## Calculated maximum gap near the Fermi level and defect formation energy of oxygen vacancies in crystals that contain oxygen

The following table reports calculated maximum gap near the Fermi level and defect formation energy for 9 oxygen vacancies in crystals that contain oxygen. The calculations were made with PBEsol, and VASP was used throughout.

```
crystal	crystal structure	defect	max. gap near the Fermi level (eV)	defect formation energy (eV)
SrTiGeO5	P2_1/c	O vacancy (site 3 of 5), cell of 31 atoms	2.20	3.577
TiCoCuO4	Imma	O vacancy (next to 2 Co, 1 Cu and 1 Ti), cell of 27 atoms	0.25	3.716
Ba2TiSnO6	Fm-3m	O vacancy, cell of 39 atoms	1.69	4.095
BaSr2Ti3O9	P-3m1	O vacancy (site 2 of 2), cell of 29 atoms	1.93	5.286
TaNbO5	Pm	O vacancy (next to 1 Nb and 2 Ta), cell of 27 atoms	1.75	5.848
NbPO5	P4/nmm	O vacancy (next to 1 Nb), cell of 27 atoms	2.94	5.936
Y2ScAlO6	P-6m2	O vacancy (next to 3 Sc), cell of 29 atoms	1.61	6.348
LaYTa2O8	P2	O vacancy (site 2 of 4), cell of 23 atoms	2.81	6.646
MgAl4CdO8	F-43m	O vacancy (next to 3 Al and 1 Mg), cell of 27 atoms	1.82	6.777
```

Comparison of the maximum gap near the Fermi level with the defect formation energy reveals no consistent tendency in either direction.

Each defect is taken to be neutral. In computing its energy, atoms are exchanged with the pure elements.